Density of states near the Fermi level, density and lattice parameter a, crystals with the Heusler structure that contain tin

Listed below are 8 crystals with the Heusler structure that contain tin. Their density of states near the Fermi level, density and lattice parameter a were calculated in SIESTA with AM05. Unlike the other columns, mean atomic mass follows directly from the formula.

| crystal | mean atomic mass (u) | DOS within 0.2 eV of the Fermi level (states/eV per atom) | density (g/cm³) | a (Å) |
|---|---|---|---|---|
| Co2CuSn | 75.0 | 0.89 | 9.85 | 5.87 |
| FeRu2Sn | 94.2 | 0.69 | 10.70 | 6.16 |
| MnNi2Sn | 72.8 | 0.65 | 9.03 | 5.98 |
| Ni2CuSn | 74.9 | 0.55 | 9.66 | 5.91 |
| CuPd2Sn | 98.8 | 0.38 | 10.83 | 6.23 |
| CuAu2Sn | 144.0 | 0.26 | 13.71 | 6.54 |
| CuAg2Sn | 99.5 | 0.22 | 9.65 | 6.49 |
| HfRu2Sn | 124.8 | 0.12 | 12.78 | 6.38 |

- Density of states near the Fermi level ranges from 0.12 states/eV per atom for HfRu2Sn to 0.89 states/eV per atom for Co2CuSn.
- Mostly, a crystal with a higher density of states near the Fermi level has a smaller lattice parameter a.
- For FeRu2Sn the density of states near the Fermi level is higher than for Ni2CuSn (0.69 states/eV per atom, 0.55 states/eV per atom), but the lattice parameter a is larger (6.16 Å, 5.91 Å).
- The tendency also fails for CuAu2Sn and HfRu2Sn: with a higher density of states near the Fermi level than HfRu2Sn (0.26 states/eV per atom against 0.12 states/eV per atom), CuAu2Sn still has a larger lattice parameter a (6.54 Å against 6.38 Å).